**Results for crystals that contain tungsten: volume per atom and density**

This report covers 11 crystals that contain tungsten. For each of them I calculated the volume per atom and density with PBE in VASP 6.6.1, and the table gives the values.

```
crystal                    volume per atom (Å³)  density (g/cm³)
LiWS3 (cubic perovskite)                  15.37              6.2
Cu2W (Pn-3m)                              27.32              6.3
ScWSe2O2 (Cmmm)                           16.19              7.2
RuWAs3 (cubic perovskite)                 22.30              7.6
WTe4 (Pm-3m)                              29.92              7.7
WTe (P4/nmm)                              28.05              9.2
Au2W (Pn-3m)                              32.40              9.9
Nb2W (P6_3/mmc)                           18.09             11.3
WC (wurtzite)                             12.70             12.8
DyW2 (F-43m)                              22.23             13.2
W3N (Cu3Au type)                          14.50             16.2
```

The values of density do not follow the volume per atom in any obvious way. Density is the mean atomic mass divided by the volume per atom. With the mass in u and the volume in Å³, multiplying by 1.6605 gives the density in g/cm³. The densities here are likely slightly too low, since PBE usually gives volumes slightly larger than measured.